## Crystals of four elements, with minimum direct gap, effective electron mass and effective hole mass

Each of the 19 crystals of four elements in this table has its minimum direct gap, effective electron mass and effective hole mass given, calculated with PBEsol in VASP 6.6.1.

<table>
<tr><th>crystal</th><th>structure</th><th>minimum direct gap (eV)</th><th>electron mass (mₑ)</th><th>hole mass (mₑ)</th></tr>
<tr><td>Al4Ga2As5P</td><td>Cm</td><td>1.04</td><td>0.19</td><td>0.243</td></tr>
<tr><td>Zr2HfTiO8</td><td>R-3m</td><td>2.06</td><td>2.10</td><td>0.732</td></tr>
<tr><td>Rb2SnPbI6</td><td>P4/mmm</td><td>0.56</td><td>0.11</td><td>0.058</td></tr>
<tr><td>Ba3CaTa2O9</td><td>P6_3/mmc</td><td>3.65</td><td>0.89</td><td>2.679</td></tr>
<tr><td>MgPbSeS</td><td>P-6m2</td><td>0.88</td><td>0.69</td><td>0.300</td></tr>
<tr><td>LaYGa2O6</td><td>Fm-3m</td><td>2.96</td><td>0.52</td><td>0.794</td></tr>
<tr><td>KMgScH6</td><td>P-6m2</td><td>1.15</td><td>0.56</td><td>0.500</td></tr>
<tr><td>Sc2Al2GaN5</td><td>R-3m</td><td>1.51</td><td>0.37</td><td>0.575</td></tr>
<tr><td>MgCdB4H16</td><td>Cmm2</td><td>4.42</td><td>0.55</td><td>1.797</td></tr>
<tr><td>BeCd3TeSe3</td><td>P3m1</td><td>0.79</td><td>0.09</td><td>0.232</td></tr>
<tr><td>MgCd5TeSe5</td><td>Cm</td><td>0.56</td><td>0.07</td><td>0.209</td></tr>
<tr><td>La3YSc4O12</td><td>Im-3m</td><td>2.60</td><td>0.61</td><td>0.700</td></tr>
<tr><td>Ba2NaTlI6</td><td>P4/mmm</td><td>2.62</td><td>0.62</td><td>1.788</td></tr>
<tr><td>Cs2AgBiCl6</td><td>Fm-3m</td><td>2.67</td><td>0.37</td><td>0.393</td></tr>
<tr><td>Cu3TeS3Cl</td><td>R3m</td><td>0.87</td><td>0.58</td><td>0.842</td></tr>
<tr><td>TiSn2Pb3O9</td><td>Pm</td><td>2.00</td><td>0.44</td><td>0.813</td></tr>
<tr><td>ZrGe2SnO6</td><td>Amm2</td><td>1.59</td><td>0.44</td><td>1.179</td></tr>
<tr><td>Sc2GaIn2N5</td><td>Imm2</td><td>1.14</td><td>0.15</td><td>0.480</td></tr>
<tr><td>Ga2AgAuS4</td><td>P222_1</td><td>0.39</td><td>0.08</td><td>0.214</td></tr>
</table>

The effective electron mass ranges from 0.07 mₑ for MgCd5TeSe5 up to 2.10 mₑ for Zr2HfTiO8. Crystals with a larger effective hole mass mostly have a larger effective electron mass too. Compare TiSn2Pb3O9 and MgPbSeS. The effective hole mass of TiSn2Pb3O9 is larger, 0.813 mₑ against 0.300 mₑ, but its effective electron mass is smaller: 0.44 mₑ against 0.69 mₑ. If we group by whether the crystals contain oxygen, the 6 that do average 0.83 mₑ in effective electron mass, and the others 0.34 mₑ.